A table of crystals that contain carbon and their basal-plane Drude plasma energy and density

We calculated the basal-plane Drude plasma energy and density for 8 crystals that contain carbon with PBEsol in VASP, and the results are listed below.

```
crystal           basal-plane Drude plasma energy (eV)  density (g/cm³)
Hf3C2N (I4/mmm)                                  5.742            13.31
VWCN (P3m1)                                      2.207            11.44
TiTaC (R3m)                                      4.304            10.05
MoC (WC type)                                    4.448             8.81
HfTi2CN2 (P3m1)                                  6.059             8.48
YPd2B2C (I4/mmm)                                 4.927             7.49
TiNbMoC2 (R3m)                                   4.122             7.27
HfAlC2 (P-6m2)                                   3.218             7.26
```

Of all the crystals in the table, HfTi2CN2 has the highest basal-plane Drude plasma energy, 6.059 eV, and VWCN has the lowest, 2.207 eV. If you compare the basal-plane Drude plasma energy with the density, no clear pattern shows up in this table.